## Computed mean nearest-neighbour distance and refractive index at 589 nm of selected crystals of space group P3m1

This table holds calculated mean nearest-neighbour distance and refractive index at 589 nm for 9 crystals of space group P3m1. The calculations were done in VASP 6.6.1 at the r2SCAN level.

| crystal | mean nearest-neighbour distance (Å) | refractive index at 589 nm |
|---|---|---|
| ZnCuO2 | 1.943 | 0.979 |
| ZnCuS2 | 2.279 | 1.114 |
| ZnCuTe2 | 2.575 | 1.601 |
| Mg5HgSe2S4 | 2.476 | 2.243 |
| Rb2KNb3O9 | 2.068 | 2.355 |
| Ba3AsPS8 | 2.335 | 2.495 |
| Mg2ZnAs2 | 2.607 | 4.093 |
| Mg2HgAs2 | 2.724 | 4.258 |
| Mg4ZnHgAs4 | 2.669 | 4.291 |

No crystal in the table exceeds the refractive index at 589 nm of Mg4ZnHgAs4, which is 4.291, and none falls below that of ZnCuO2, which is 0.979. If one sorts the crystals by refractive index at 589 nm, the mean nearest-neighbour distance mostly increases along with it: a higher refractive index at 589 nm tends to come with a larger mean nearest-neighbour distance.

One exception is Rb2KNb3O9. Its refractive index at 589 nm is higher than that of ZnCuTe2 (2.355 against 1.601), and still its mean nearest-neighbour distance, at 2.068 Å, is smaller than that of ZnCuTe2, at 2.575 Å. The mean refractive index at 589 nm is 3.784 for the 4 crystals that contain arsenic and 1.658 for all others.